**Mean nearest-neighbour distance and lattice thermal conductivity at 300 K for a set of crystals of three elements**

In this exercise we examine 14 crystals of three elements. The table reports their mean nearest-neighbour distance and lattice thermal conductivity at 300 K, each calculated with PET-MAD-S 1.6 as implemented in UPET.

```
crystal           mean nearest-neighbour distance (Å)  lattice thermal conductivity at 300 K (W/(m K))
ScGaN2 (Pmc2_1)                                 1.982                                               42
MoPbO4 (I4_1/a)                                 1.915                                                1
Li2CN2 (I4/mmm)                                 1.561                                               14
MgBe2N2 (P-3m1)                                 1.850                                               37
Sr2ZnN2 (I4/mmm)                                2.108                                                6
ScCuS2 (P3m1)                                   2.345                                                4
MgZnO2 (R3m)                                    1.967                                               44
Ga3SbP2 (I-4m2)                                 2.429                                               26
Zn2SO (Pmc2_1)                                  2.073                                               18
CaZn2P2 (P-3m1)                                 2.527                                                6
BeSO4 (I-4)                                     1.498                                               16
HfSn3O8 (C222)                                  2.058                                               17
Al2InP3 (I-4m2)                                 2.407                                               32
PtSnSe4 (Imma)                                  2.558                                                7
```

No clear tendency links the mean nearest-neighbour distance with the lattice thermal conductivity at 300 K in this set of crystals.